The table lists the gap between filled and empty levels, maximum shift of a host atom and outward shift of the neighbours of 15 point defects in crystals that contain oxygen, calculated with PBE in the unnamed code.

| crystal | crystal structure | defect | gap between filled and empty levels (eV) | max. shift of a host atom (Å) | mean outward shift of neighbours (Å) |
|---|---|---|---|---|---|
| ZrTi3O8 | Cm | Zr vacancy, cell of 47 atoms | 0.43 | 1.3 | 0.220 |
| Ba2NaCu2AgO4 | P-1 | Ba vacancy, cell of 29 atoms | 0.00 | 1.2 | 0.298 |
| RbBe2BO3F2 | R32 | Be vacancy, cell of 35 atoms | 0.06 | 0.4 | 0.181 |
| MgZnSiGeO6 | R3 | Ge vacancy, cell of 39 atoms | 0.00 | 0.4 | 0.219 |
| HfSiO4 | I4_1/amd | Si-on-Hf antisite, cell of 36 atoms | 3.24 | 0.3 | −0.002 |
| Mg3ZnO4 | Cmmm | O vacancy (next to 4 Mg and 2 Zn), cell of 31 atoms | 2.27 | 0.3 | −0.045 |
| ZrTiPb2O6 | Pmm2 | O vacancy (next to 1 Ti and 1 Zr), cell of 29 atoms | 0.77 | 0.3 | 0.065 |
| SiGeSn2O8 | Cmm2 | Si-on-Sn antisite (site 2 of 2), cell of 24 atoms | 1.03 | 0.2 | −0.175 |
| HfGeO4 | I4_1/a | Ge vacancy, cell of 23 atoms | 0.38 | 0.2 | 0.186 |
| MgZn3O4 | Cm | O vacancy (site 4 of 8), cell of 31 atoms | 1.23 | 0.2 | −0.090 |
| Mg2TiO4 | spinel | Mg-on-Ti antisite, cell of 28 atoms | 0.05 | 0.1 | 0.147 |
| Zn2GeSnO6 | R3 | Ge-on-Zn antisite (site 2 of 2), cell of 40 atoms | 0.48 | 0.1 | 0.131 |
| AlGaIn2O6 | P-6m2 | Ga-on-In antisite, cell of 30 atoms | 1.54 | 0.1 | −0.130 |
| GeO2 | P4_2/mnm | O vacancy, cell of 23 atoms | 1.13 | 0.1 | −0.035 |
| GaInCu2O4 | P-6m2 | Ga-on-Cu antisite (site 1 of 3), cell of 48 atoms | 0.09 | 0.1 | 0.023 |

A larger gap between filled and empty levels tends to go with a smaller outward shift of the neighbours. One exception is the Si-on-Hf antisite in HfSiO4. Its gap between filled and empty levels is larger than that of the Si-on-Sn antisite in SiGeSn2O8, 3.24 eV against 1.03 eV, but its outward shift of the neighbours is larger, −0.002 Å against −0.175 Å.